Computed density of states near the Fermi level and work function for films with (100) faces

We calculated the density of states near the Fermi level and work function of 7 films with (100) faces. The calculations used LDA and were run in Quantum ESPRESSO. Before these calculations, the structures had been relaxed with PBE.

| crystal | crystal structure | film | DOS within 0.2 eV of the Fermi level (states/eV per atom) | work function (eV) |
|---|---|---|---|---|
| TaNbAsP(100) | Imm2 | 10.2 Å | 0.5 | 4.93 |
| NbMo5(100) | – | 8 Å, Mo at the surface | 0.9 | 4.26 |
| TiW(100) | P2_1/m | 10.9 Å | 1.3 | 3.83 |
| CaPd2Ge2(100) | I4/mmm | 6.5 Å | 0.5 | 4.24 |
| PtSi(100) | Pnma | 11.3 Å | 0.3 | 5.24 |
| Ni3Te2(100) | P2_1/m | 12.2 Å | 1.0 | 4.63 |
| Zr2Au(100) | I4/mmm | 9.9 Å | 1.0 | 3.73 |

PtSi(100) has the largest work function in the table, 5.24 eV. Zr2Au(100) has the smallest, 3.73 eV. Crystals with a higher density of states near the Fermi level mostly have a smaller work function. Ni3Te2(100) and CaPd2Ge2(100) break the tendency. With 1.0 states/eV per atom, Ni3Te2(100) has a higher density of states near the Fermi level than CaPd2Ge2(100), which has 0.5 states/eV per atom. Yet the work function of Ni3Te2(100), 4.63 eV, is larger than that of CaPd2Ge2(100), 4.24 eV.